## Crystals of space group Amm2: minimum direct gaps

Here are 14 crystals of space group Amm2 with their minimum direct gaps. The values were calculated with PBEsol, using GPAW 26.7.0. The crystal structures themselves had been relaxed beforehand with a different method, PBE. The mean atomic mass is fixed by the formula, so it is not something the calculations produced.

```json
[
  {"crystal": "KNbO3", "mean atomic mass (u)": 36, "minimum direct gap (eV)": 3.01},
  {"crystal": "ZrHfTi2O8", "mean atomic mass (u)": 41, "minimum direct gap (eV)": 2.32},
  {"crystal": "Zr2HfTiO8", "mean atomic mass (u)": 45, "minimum direct gap (eV)": 2.86},
  {"crystal": "Ba2ZrTiO6", "mean atomic mass (u)": 51, "minimum direct gap (eV)": 2.26},
  {"crystal": "KZr2BiO6", "mean atomic mass (u)": 53, "minimum direct gap (eV)": 3.79},
  {"crystal": "Zr3HfS8", "mean atomic mass (u)": 59, "minimum direct gap (eV)": 0.86},
  {"crystal": "Hf3TiO8", "mean atomic mass (u)": 59, "minimum direct gap (eV)": 2.85},
  {"crystal": "PbTiO3", "mean atomic mass (u)": 61, "minimum direct gap (eV)": 2.53},
  {"crystal": "KLaHf2O6", "mean atomic mass (u)": 63, "minimum direct gap (eV)": 3.73},
  {"crystal": "ZrTiPb2O6", "mean atomic mass (u)": 65, "minimum direct gap (eV)": 2.18},
  {"crystal": "Hf3SnO8", "mean atomic mass (u)": 65, "minimum direct gap (eV)": 2.83},
  {"crystal": "TiSnPb2O6", "mean atomic mass (u)": 68, "minimum direct gap (eV)": 1.97},
  {"crystal": "BaSrHf2O6", "mean atomic mass (u)": 68, "minimum direct gap (eV)": 3.79},
  {"crystal": "SrHf2PbO6", "mean atomic mass (u)": 75, "minimum direct gap (eV)": 3.56}
]
```

I could not find any clear connection between the mean atomic mass and the minimum direct gap in these crystals.

One caution: a calculation of this kind does not show that a crystal can be made. Some of the ones here exist only on paper.